### Results for crystals with the zinc-blende structure: lattice parameter a and band gap

This page gives calculated lattice parameter a and band gap for 10 crystals with the zinc-blende structure. The calculations were done in VASP at the r2SCAN+SOC level. The mean atomic mass is simply derived from the formula, so it does not depend on the calculations.

| crystal | mean atomic mass (u) | a (Å) | band gap (eV) |
|---|---|---|---|
| SiC | 20.05 | 4.3552 | 1.7 |
| GaP | 50.35 | 5.4522 | 1.8 |
| SiGe | 50.36 | 5.5533 | 0.7 |
| InN | 64.41 | 5.0036 | 0.0 |
| InP | 72.90 | 5.9023 | 1.0 |
| AlSb | 74.37 | 6.1838 | 1.3 |
| MgTe | 75.95 | 6.4622 | 2.8 |
| InAs | 94.87 | 6.1073 | 0.0 |
| GaSb | 95.74 | 6.1357 | 0.2 |
| InSb | 118.29 | 6.5583 | 0.0 |

There is a rough trend that the lattice parameter a is larger where the mean atomic mass is higher. The trend breaks for InAs and AlSb. InAs has a mean atomic mass of 94.87 u and AlSb one of 74.37 u, yet the lattice parameter a is 6.1073 Å for InAs and 6.1838 Å for AlSb, so smaller for InAs. Looking at the 3 crystals that contain antimony, their lattice parameter a averages 6.2926 Å. The other crystals average 5.5480 Å. Replacing one element by the next one down its group does not shift the lattice parameter a consistently (AlSb 6.1838 Å, GaSb 6.1357 Å, InSb 6.5583 Å). The largest lattice parameter a in the table belongs to InSb (6.5583 Å), the smallest lattice parameter a to SiC (4.3552 Å).